Listed here are 6 crystals of space group Imma together with their mean nearest-neighbour distance, band gap, density and formation energy. The values were computed with AM05 in SIESTA.

| crystal | mean nearest-neighbour distance (Å) | band gap (eV) | density (g/cm³) | formation energy (eV/atom) |
|---|---|---|---|---|
| ZrAlAg | 2.796 | 0.000 | 6.996 | -0.3210 |
| ZrAlCu | 2.693 | 0.000 | 6.344 | -0.4064 |
| ZrAlAu | 2.780 | 0.000 | 9.844 | -0.5978 |
| Ca3SiO | 2.498 | 0.000 | 2.670 | -1.5585 |
| MgZnSiO4 | 1.792 | 3.127 | 4.481 | -2.4401 |
| BaYO3 | 2.315 | 0.000 | 5.468 | -2.8362 |

The data show that a larger mean nearest-neighbour distance is usually found alongside a higher formation energy. Compared with ZrAlAu, ZrAlCu has a higher formation energy, -0.4064 eV/atom against -0.5978 eV/atom. Its mean nearest-neighbour distance, however, is smaller: 2.693 Å against 2.780 Å.

Measured band gaps are usually larger than those obtained with AM05.